Calculated maximum atomic spin moment and maximum gap near the Fermi level for hydrogen interstitials

The table below lists the maximum atomic spin moment and maximum gap near the Fermi level of 7 hydrogen interstitials, as calculated with PBEsol in Quantum ESPRESSO 7.5. The geometries entering these calculations come from an earlier relaxation with PBE.

\begin{tabular}{lrrrr}
\hline
crystal & crystal structure & defect & max. spin moment of an atom (μB) & max. gap near the Fermi level (eV) \\
\hline
NaH & I4/mmm & H interstitial, +1\% biaxial strain in the (001) plane, cell of 33 atoms & 0.028 & 2.49 \\
CaS & I4/mmm & H interstitial, −1.5\% biaxial strain in the (001) plane, cell of 33 atoms & 0.376 & 0.85 \\
AlN & wurtzite & H interstitial, cell of 37 atoms & 0.417 & 2.08 \\
Al2O3 & R-3c & H interstitial, cell of 41 atoms & 0.526 & 2.58 \\
Mg2PbS3O12 & P6\_3/m & H interstitial, cell of 37 atoms & 0.702 & 2.87 \\
BaLiGaF6 & P312 & H interstitial, cell of 28 atoms & 0.737 & 3.00 \\
SiO2 & P4\_12\_12 & H interstitial, cell of 25 atoms & 0.756 & 3.50 \\
\hline
\end{tabular}

The maximum gap near the Fermi level ranges from 0.85 eV for the H interstitial in CaS to 3.50 eV for the H interstitial in SiO2. As the maximum atomic spin moment increases, the maximum gap near the Fermi level mostly increases too. An exception is the H interstitial in CaS. Its maximum atomic spin moment of 0.376 μB exceeds the 0.028 μB of the H interstitial in NaH, but its maximum gap near the Fermi level, 0.85 eV, is smaller than that of the H interstitial in NaH, 2.49 eV. Of the crystals in the table, 3 contain oxygen. Their mean maximum gap near the Fermi level is 2.98 eV, and that of the others 2.10 eV.